We used UPET with PET-OMat-S to calculate the surface energy and mean nearest-neighbour distance of 10 films with (11-20) faces, and the table summarizes what came out.

```
crystal          crystal structure   film  surface energy (J/m²)  mean nearest-neighbour distance (Å)
FeNi(11-20)                   R-3m  5.0 Å                    2.3                                2.419
Ti(11-20)                      hcp  7.3 Å                    1.8                                2.791
CoPd(11-20)                   R-3m  9.4 Å                    1.7                                2.521
IrRuSi4(11-20)                R-3m  3.8 Å                    1.2                                2.375
TiAs(11-20)              NiAs type  7.2 Å                    1.2                                2.521
LiMoC2(11-20)                 R-3m  6.1 Å                    1.0                                1.995
Ga2AsP(11-20)                  R3m  4.0 Å                    0.5                                2.353
Fe2TeSe(11-20)               P-6m2  6.0 Å                    0.3                                2.345
GaInSbAs(11-20)                R3m  4.3 Å                    0.3                                2.557
PbS(11-20)                  P6_3mc  4.1 Å                    0.2                                2.699
```

The largest mean nearest-neighbour distance in the table belongs to Ti(11-20), at 2.791 Å, while LiMoC2(11-20) has the smallest, at 1.995 Å. Across this set, knowing the mean nearest-neighbour distance of a crystal says little about its surface energy. IrRuSi4(11-20) and Fe2TeSe(11-20) differ little in mean nearest-neighbour distance, at 2.375 Å and 2.345 Å, but clearly in surface energy, at 1.2 J/m² and 0.3 J/m².